Table: band gap and effective hole mass of crystals of space group Cm

This table covers 6 crystals of space group Cm. It shows band gap and effective hole mass. These were computed with LAK, using VASP. These calculations start from structures relaxed with r2SCAN.

| crystal | band gap (eV) | hole mass (mₑ) |
|---|---|---|
| Al2AsP | 2.17 | 0.339 |
| PbSb2S3O3 | 2.54 | 1.354 |
| In4BP5 | 0.84 | 0.218 |
| Zn3CdO4 | 0.97 | 0.564 |
| Al5InP6 | 2.15 | 0.400 |
| Al2InBAs4 | 0.47 | 0.267 |

- The largest band gap in the table belongs to PbSb2S3O3. The smallest belongs to Al2InBAs4.
- Effective hole mass and band gap tend to go together. Where the effective hole mass is larger, the band gap is usually larger too.
- Zn3CdO4 and Al2AsP are one exception. The effective hole mass of Zn3CdO4 is larger (0.564 mₑ against 0.339 mₑ). But its band gap is smaller (0.97 eV against 2.17 eV).